The values of maximum zone-centre phonon frequency without LO shift, minimum optical phonon frequency and mean nearest-neighbour distance in this table are calculated, not measured. They come from AM05 runs in SIESTA for 9 crystals of three elements.

| crystal | max. phonon at Γ, no LO shift (cm⁻¹) | min. optical phonon at Γ (cm⁻¹) | mean nearest-neighbour distance (Å) |
|---|---|---|---|
| YTlAu2 (Heusler) | 141.81 | 81.8 | 3.0081 |
| NiCu2Ag (P4/mmm) | 259.18 | 117.7 | 2.5735 |
| CdZnS2 (P3m1) | 321.19 | 59.4 | 2.3930 |
| ZnAl4Cu (I422) | 341.29 | 126.2 | 2.5508 |
| LiGa2Pd (Heusler) | 391.73 | 136.4 | 2.6418 |
| BaAlSi (P-6m2) | 420.05 | 112.5 | 2.8370 |
| LiAl5S8 (F-43m) | 473.98 | 120.6 | 2.3268 |
| MgSiP2 (P3m1) | 538.78 | 74.3 | 2.2889 |
| Li2CO3 (P6_3/mcm) | 1426.01 | 141.2 | 1.5840 |

Crystals with a higher maximum zone-centre phonon frequency without LO shift mostly have a smaller mean nearest-neighbour distance. The tendency has exceptions. BaAlSi and CdZnS2 do not fit the tendency. The maximum zone-centre phonon frequency without LO shift is 420.05 cm⁻¹ for BaAlSi and 321.19 cm⁻¹ for CdZnS2. The mean nearest-neighbour distance is 2.8370 Å for BaAlSi and 2.3930 Å for CdZnS2, so the mean nearest-neighbour distance of BaAlSi is larger.